## Calculated maximum gap near the Fermi level and maximum atomic spin moment of point defects in crystals that contain silicon

Calculated values of the maximum gap near the Fermi level and maximum atomic spin moment are presented for 15 point defects in crystals that contain silicon. The calculations were carried out with the unnamed code at the PBEsol level.

| crystal | crystal structure | defect | max. gap near the Fermi level (eV) | max. spin moment of an atom (μB) |
|---|---|---|---|---|
| Si4SnC5 | Cm | Si vacancy (site 1 of 4), cell of 29 atoms | 0.579 | 0.33 |
| CdCu2SiS4 | Pmn2_1 | Sb-doped, cell of 32 atoms | 0.676 | 0.13 |
| CdSiP2 | I-42d | Mn-doped, cell of 40 atoms | 0.805 | 3.91 |
| SiC | P6_3mc | C vacancy (site 1 of 2), cell of 71 atoms | 1.299 | 0.09 |
| Hf3SiO8 | Immm | Sb-doped, cell of 48 atoms | 1.621 | 0.12 |
| Si2GeN4 | Pm | 12.5% Bi | 1.709 | 0.17 |
| SiO2 | P4_12_12 | 6.25% Fe | 2.254 | 2.88 |
| ZnSiO3 | C2/m | O interstitial, cell of 31 atoms | 2.626 | 1.10 |
| Si2N2O | Cmc2_1 | middle pair of Nb dopants, cell of 40 atoms | 2.695 | 0.45 |
| TiSi2O6 | C222 | 16.7% N | 2.720 | 0.48 |
| Si3N4 | P6_3/m | C-doped, cell of 28 atoms | 3.037 | 0.36 |
| Mg2SiO4 | P-3m1 | 12.5% N | 3.045 | 0.49 |
| ZrSiO4 | I4_1/amd | H-doped, cell of 36 atoms | 4.109 | 0.19 |
| YScSi2O7 | C2 | Al-doped, cell of 33 atoms | 4.654 | 0.34 |
| Si2CO6 | C2 | B-doped, cell of 54 atoms | 6.037 | 0.14 |

Within this set, the maximum atomic spin moment shows no evident dependence on the maximum gap near the Fermi level. The largest maximum gap near the Fermi level in the table belongs to B-doped Si2CO6 (6.037 eV), and the smallest to the Si vacancy in Si4SnC5 (0.579 eV). A mean maximum gap near the Fermi level of 3.307 eV is obtained for the 9 crystals that contain oxygen, as opposed to 1.351 eV for the rest of the set.